Calculated band gap and electron affinity of films that contain sodium

Below are the band gap and electron affinity of 6 films that contain sodium. All values were calculated with LDA, using VASP. The crystal structures had been relaxed with PBE beforehand.

| crystal | crystal structure | film | band gap (eV) | electron affinity (eV) |
|---|---|---|---|---|
| NaAuO2(100) | C2/m | 8.9 Å | 0.77 | 5.1 |
| NaAgBrCl(11-20) | R3m | 8.3 Å | 2.25 | 3.7 |
| Na4MgTe2Cl2(100) | I4/mmm | 8.8 Å | 1.06 | 3.5 |
| Cs2RbNaI4(11-20) | – | 11 Å, Na at the surface | 3.13 | 2.5 |
| NaYO2(11-20) | R-3m | 3.4 Å | 2.67 | 2.0 |
| Na4ZrCO6(100) | C2 | 14.0 Å | 2.93 | 1.8 |

The band gap tends to fall as the electron affinity rises. An exception: NaAgBrCl(11-20), with a larger electron affinity than Na4MgTe2Cl2(100) (3.7 eV against 3.5 eV), has a band gap of 2.25 eV, which is larger than the 1.06 eV of Na4MgTe2Cl2(100).